# Table of minimum direct gap and effective hole mass for crystals of space group P3m1 that contain sulfur

The table lists minimum direct gap and effective hole mass for 8 crystals of space group P3m1 that contain sulfur, calculated with PW91 in GPAW. The structures used here were relaxed with PBEsol in advance. Unlike the other columns, the mean atomic mass is taken from the formula.

| crystal | mean atomic mass (u) | minimum direct gap (eV) | hole mass (mₑ) |
|---|---|---|---|
| BaTiS3 | 56.28 | 0.873 | 0.99 |
| Mg3Zn5SeS7 | 43.95 | 1.775 | 0.46 |
| BaZrS3 | 64.95 | 1.514 | 0.93 |
| Zn2SeS | 60.45 | 1.425 | 0.36 |
| ZnHgS2 | 82.52 | 0.448 | 0.20 |
| Mg4TeS3 | 40.12 | 1.189 | 0.43 |
| Pb2SeS | 131.36 | 1.161 | 0.26 |
| BeCd3Se2S2 | 71.04 | 0.922 | 0.35 |

The effective hole mass ranges from 0.20 mₑ for ZnHgS2 to 0.99 mₑ for BaTiS3. Crystals with a higher mean atomic mass mostly have a smaller effective hole mass.

Compared with Mg4TeS3, BaTiS3 has the higher mean atomic mass (56.28 u against 40.12 u), yet its effective hole mass of 0.99 mₑ is larger than the 0.43 mₑ of Mg4TeS3. The mean effective hole mass is 0.36 mₑ among the 4 crystals that contain selenium and 0.64 mₑ among the others.